## Computed ionisation energy, band gap, surface energy and electron affinity of films that contain barium

The table lists the ionisation energy, band gap, surface energy and electron affinity of 9 films that contain barium. I calculated all values with PBEsol in Quantum ESPRESSO.

| crystal | crystal structure | film | ionisation energy (eV) | band gap (eV) | surface energy (J/m²) | electron affinity (eV) |
|---|---|---|---|---|---|---|
| BaTe(110) | rock salt | 4.9 Å | 4.441 | 2.290 | 0.47 | 2.151 |
| BaPbH6(11-20) | R-3m | 7.2 Å | 4.720 | 0.485 | 0.24 | 4.234 |
| BaSrHgAs2(11-20) | P3m1 | 4.6 Å | 3.969 | 0.745 | 0.51 | 3.224 |
| BaIF(100) | P4/nmm | 11.5 Å | 5.153 | 3.662 | 0.37 | 1.492 |
| BaCaZr2O6(100) | Imm2 | 5.8 Å | 4.975 | 3.473 | 0.99 | 1.502 |
| BaH2(010) | Pnma | 4.1 Å | 4.144 | 2.593 | 0.46 | 1.552 |
| BaHCl(100) | P4/nmm | 4.3 Å | 5.340 | 3.783 | 0.42 | 1.556 |
| RbBa2PCl2(11-20) | P-6m2 | 4.5 Å | 3.059 | 1.165 | 0.36 | 1.894 |
| BaS(110) | rock salt | 6.7 Å | 3.503 | 1.179 | 0.79 | 2.325 |

- The band gap and the electron affinity tend to move in opposite directions in this set.
- BaHCl(100) does not follow this: its band gap is larger than that of BaCaZr2O6(100) (3.783 eV against 3.473 eV), yet its electron affinity is larger (1.556 eV against 1.502 eV).
- The band gap is largest for BaHCl(100) (3.783 eV) and smallest for BaPbH6(11-20) (0.485 eV).